Crystals that contain nitrogen: longitudinal speed of sound, volume per atom, formation energy and bulk modulus

Calculations with PBEsol in the unnamed plane-wave code gave the longitudinal speed of sound, volume per atom, formation energy and bulk modulus listed here for 14 crystals that contain nitrogen.

```
crystal,structure,longitudinal speed of sound (km/s),volume per atom (Å³),formation energy (eV/atom),bulk modulus (GPa)
ZrHf2TiN4,I-4m2,7.0,11.07,-1.87,278
B6AsN5,Cm,12.5,7.02,-0.65,296
Nb4CN2,I-4m2,7.8,11.91,-0.97,290
HfNb2CN2,P-3m1,7.2,11.02,-1.25,298
Ti3C2N,P-3m1,10.4,9.69,-1.29,279
CaCuN,P6_3/mmc,6.0,13.01,-0.27,109
TaNbCN,Pmm2,7.2,10.95,-0.82,322
WN,WC type,6.3,10.06,-0.28,406
Cr6Cu2CN,Fm-3m,7.4,10.61,0.03,261
Ba6NO3F2,C2/m,4.2,21.06,-2.37,64
Hf3AlN,Cmcm,5.1,16.35,-1.02,161
Ga7BN8,Pm,7.8,10.54,-0.60,204
YTaN2,P6_3/mmc,6.9,11.82,-1.63,264
Ta3V2N5,P-6m2,7.6,9.80,-1.29,353
```

- Crystals with a higher longitudinal speed of sound mostly have a smaller volume per atom.
- Compare Nb4CN2 and WN: the longitudinal speed of sound is 7.8 km/s for Nb4CN2 and 6.3 km/s for WN, while the volume per atom is 11.91 Å³ and 10.06 Å³. So the crystal with the higher longitudinal speed of sound here has the larger volume per atom.
- B6AsN5 has the highest longitudinal speed of sound, 12.5 km/s, while Ba6NO3F2 has the lowest, 4.2 km/s.